Numerical experiment: mean nearest-neighbour distance and formation energy of crystals that contain ruthenium

In this experiment 10 crystals that contain ruthenium were calculated with AM05 in VASP, and their mean nearest-neighbour distance and formation energy are set out below. The mean atomic mass is fixed by the composition and is not an outcome of the calculations.

| crystal | structure | mean atomic mass (u) | mean nearest-neighbour distance (Å) | formation energy (eV/atom) |
|---|---|---|---|---|
| Ru3OsGeSn3 | P1 | 115.3 | 2.56 | -0.0101 |
| TaRu | CsCl type | 141.0 | 2.71 | -0.2380 |
| TiRu2W | P4/mmm | 108.5 | 2.62 | -0.2572 |
| RuSb2 | Pnnm | 114.9 | 2.61 | -0.2605 |
| Pd3RuSi8 | Pm-3m | 53.8 | 2.44 | -0.3655 |
| NbAlNiRu | P4mm | 69.9 | 2.56 | -0.3925 |
| Al3Cu2Ru | P4/mmm | 51.5 | 2.55 | -0.4182 |
| Sc3Al3Ga2Ru | P-62m | 50.7 | 2.64 | -0.6544 |
| Al3Ni2Ru | P4/mmm | 49.9 | 2.51 | -0.6804 |
| Al3Rh2Ru | P4/mmm | 64.6 | 2.56 | -0.9663 |

No crystal in the table exceeds Ru3OsGeSn3 in formation energy (-0.0101 eV/atom), and none falls below Al3Rh2Ru (-0.9663 eV/atom). On the whole, the mean atomic mass is higher where the formation energy is higher. The tendency fails for Al3Cu2Ru relative to Al3Rh2Ru: the formation energy is higher for Al3Cu2Ru (-0.4182 eV/atom, as against -0.9663 eV/atom), whereas the mean atomic mass is lower (51.5 u, as against 64.6 u).